Using VASP 6.6.1 with PBE, formation energy and volume per atom were calculated for 14 crystals that contain niobium. The table gives the results.

```
crystal     structure  formation energy (eV/atom)  volume per atom (Å³)
TiNbO4           R-3m                       -2.59                  9.98
Ta2NbC3         P-6m2                       -0.22                 11.63
HfNbIn2Si2      P-3m1                        0.13                 18.64
Nb2FeC2        P4/mbm                       -0.01                 10.86
Ta3Nb2C5         C2/m                       -0.64                 11.25
Sr4ScNbSe8       C2/m                       -1.52                 29.39
K2TaNbO6       P4/mmm                       -2.61                 13.06
HfNb2SnO8       P-4m2                       -2.46                 11.70
Ti2NbVSi4        Pmmm                       -0.42                 14.55
ZrHf2NbO8        Pmm2                       -3.19                 11.18
NbWSi2Ge2        P4mm                       -0.23                 15.07
NbSi7C8          P3m1                       -0.16                 10.96
Nb3CN2           Pmmm                       -0.88                 10.96
Hf2Nb4B3C2         C2                       -0.64                 13.32
```

The formation energy ranges from -3.19 eV/atom for ZrHf2NbO8 to 0.13 eV/atom for HfNbIn2Si2. Plotted against each other, volume per atom and formation energy show no clear pattern for these crystals. The 4 crystals that contain oxygen have a mean formation energy of -2.71 eV/atom. The others average -0.46 eV/atom. Similar volume per atom, different formation energy: Ta2NbC3 has 11.63 Å³ and -0.22 eV/atom, HfNb2SnO8 has 11.70 Å³ and -2.46 eV/atom.